9 films that contain oxygen are listed below with their band gap, electron affinity and ionisation energy. All values were calculated with HSE06 in VASP. Before these calculations, each structure was relaxed with r2SCAN.

```
crystal           crystal structure    film  band gap (eV)  electron affinity (eV)  ionisation energy (eV)
BaSrO2(11-20)                 P-6m2   5.5 Å          1.718                   1.279                   2.997
AlInCu2O4(10-10)              P-3m1  13.3 Å          1.654                   3.977                   5.630
ThSeO(100)                   P4/nmm   4.0 Å          3.797                   2.836                   6.633
CaSb2O6(11-20)                P-31m   5.3 Å          3.966                   4.112                   8.078
LaCuO2(11-20)                  R-3m   7.6 Å          3.452                   1.303                   4.754
Ag2PdO2(010)                   Immm   4.5 Å          0.434                   5.121                   5.555
MgO(11-20)                 wurtzite   6.6 Å          4.559                   2.155                   6.714
Sc2O3(100)                     C2/m  11.3 Å          5.481                   2.020                   7.501
Sr2Ca2BiSbO(100)               I4mm   4.8 Å          0.979                   2.278                   3.257
```

- A larger band gap mostly goes with a higher ionisation energy in this table.
- BaSrO2(11-20) has a larger band gap than Ag2PdO2(010) (1.718 eV against 0.434 eV). Its ionisation energy is nevertheless lower: 2.997 eV against 5.555 eV.
- LaCuO2(11-20) compared with AlInCu2O4(10-10) is an exception too. Although the band gap of LaCuO2(11-20) is larger (3.452 eV against 1.654 eV), its ionisation energy is lower: 4.754 eV against 5.630 eV.
- Sc2O3(100) has the largest band gap in the table (5.481 eV), and Ag2PdO2(010) has the smallest band gap (0.434 eV).